The following table contains calculated values of the gap between filled and empty levels and maximum shift of a host atom for 11 point defects in crystals that contain sulfur. The calculations were carried out in tblite with GFN1-xTB.

```
crystal,crystal structure,defect,gap between filled and empty levels (eV),max. shift of a host atom (Å)
Mo2SeS3,P-3m1,"Mo interstitial, cell of 37 atoms",0.0,1.6
PtS,P4_2/mmc,"Pt interstitial, +1.5% biaxial strain in the (001) plane, cell of 33 atoms",0.0,1.3
W2SeS3,P3m1,"H interstitial, cell of 25 atoms",0.0,0.2
NbSeS,–,"S-on-Se antisite, sheet, cell of 36 atoms",0.0,0.1
W3MoS8,P-6m2,"W vacancy (site 2 of 2), cell of 47 atoms",0.0,0.1
W2MoSeS5,–,"S-on-W antisite (next to 5 S and 1 Se), sheet, cell of 27 atoms",0.5,0.2
MoS2,R3m,"S vacancy (site 1 of 2), +1.5% biaxial strain in the (0001) plane, cell of 35 atoms",0.8,0.2
PtS2,–,"Pt vacancy, sheet, cell of 35 atoms",0.8,0.7
W3MoSe6S2,P3m1,"O interstitial, cell of 37 atoms",0.8,1.4
WMoSe2S2,Cm,"W-on-Mo antisite (next to 5 S and 1 Se), cell of 24 atoms",1.0,0.0
WSeS,–,"Se vacancy, sheet, cell of 35 atoms",1.4,0.2
```

Within this table, the gap between filled and empty levels gives no clear indication of the maximum shift of a host atom. The largest maximum shift of a host atom in the table is found for the Mo interstitial in Mo2SeS3 (1.6 Å), the smallest for the W-on-Mo antisite in WMoSe2S2 (0.0 Å).